We consider 18 crystals that contain gallium. Their minimum direct gaps were calculated with GPAW 26.7.0 with local orbitals at the LDA level and are listed below. The geometries entering these calculations come from an earlier relaxation with r2SCAN. The column with the mean atomic mass requires no calculation, since it is determined by the formula alone.

```
crystal            minimum direct gap (eV)  mean atomic mass (u)
AlGa2B3N6 (Cm)                       3.837                 23.57
GaAlN2 (I-42d)                       3.042                 31.18
AlGa2P3 (P3m1)                       1.809                 43.23
GaInO3 (P6_3/mmc)                    1.693                 46.51
GaP (zinc blende)                    1.691                 50.35
Sc3Al2GaN6 (Amm2)                    1.689                 28.55
GaAlP2 (I-42d)                       1.545                 39.66
Sc5GaN6 (P-6m2)                      1.484                 31.55
Ga2S3 (Imm2)                         1.326                 47.13
Al5Ga3As8 (P1)                       1.118                 58.97
GaAlAs2 (I-42d)                      1.046                 61.64
AlGa3SbP3 (Pmm2)                     0.676                 56.35
AlGa2As3 (P3m1)                      0.616                 65.20
GaInP2 (R3m)                         0.540                 61.62
Ga2Se2S (Cm)                         0.489                 65.89
Ga2Se3 (Imm2)                        0.482                 75.27
AlGa2Sb2As (Imm2)                    0.376                 80.81
AlGa3SbAs3 (Pmm2)                    0.203                 72.83
```

Of the crystals listed, AlGa2B3N6 has the largest minimum direct gap, 3.837 eV, and AlGa3SbAs3 the smallest, 0.203 eV. The minimum direct gap and the mean atomic mass tend to move in opposite directions: where the minimum direct gap is larger, the mean atomic mass is usually lower. Not every pair follows this pattern. For AlGa2P3 the minimum direct gap is 1.809 eV and for Sc3Al2GaN6 it is 1.689 eV, so AlGa2P3 has the larger minimum direct gap, yet the mean atomic mass of AlGa2P3, 43.23 u, is higher than the 28.55 u of Sc3Al2GaN6. Another case that does not follow the tendency concerns GaInO3 and Sc5GaN6. GaInO3 has the larger minimum direct gap of the two (1.693 eV compared with 1.484 eV), whereas its mean atomic mass is higher, at 46.51 u compared with 31.55 u for Sc5GaN6. A mean minimum direct gap of 2.513 eV is found for the 4 crystals that contain nitrogen, compared with 0.972 eV for the rest.